Point defects in crystals that contain indium: maximum gap near the Fermi level, maximum shift of a host atom, defect formation energy and outward shift of the neighbours

We start with a table of 6 point defects in crystals that contain indium. Its columns show the maximum gap near the Fermi level, maximum shift of a host atom, defect formation energy and outward shift of the neighbours, each calculated with Quantum ESPRESSO at the PBE level.

```
crystal,crystal structure,defect,max. gap near the Fermi level (eV),max. shift of a host atom (Å),defect formation energy (eV),mean outward shift of neighbours (Å)
AlInCu2O4,R-3m,"Cu-on-Al antisite, cell of 32 atoms",0.40,0.12,5.683,0.119
InHF2,P4/mmm,"F vacancy, cell of 31 atoms",0.95,0.35,3.562,0.050
Sc4InN5,C2/m,"N vacancy (next to 2 In and 4 Sc), cell of 29 atoms",0.47,0.14,2.141,0.050
InAgO2,R-3m,"Ag vacancy, cell of 27 atoms",0.57,0.05,1.375,0.041
AlIn2AsP2,Imm2,"Al vacancy, cell of 29 atoms",0.75,0.24,4.402,-0.199
InAlN2,P3m1,"Al-on-In antisite, cell of 36 atoms",1.04,0.22,-3.197,-0.200
```

Of the crystals in the table, the Cu-on-Al antisite in AlInCu2O4 has the largest outward shift of the neighbours, at 0.119 Å, and the Al-on-In antisite in InAlN2 has the smallest, at -0.200 Å. In most cases, a crystal whose maximum gap near the Fermi level is larger has a smaller outward shift of the neighbours. Not every pair follows this. The outward shift of the neighbours of the F vacancy in InHF2 (0.050 Å) is larger than that of the Ag vacancy in InAgO2 (0.041 Å), even though the F vacancy in InHF2 has a larger maximum gap near the Fermi level, 0.95 eV against 0.57 eV.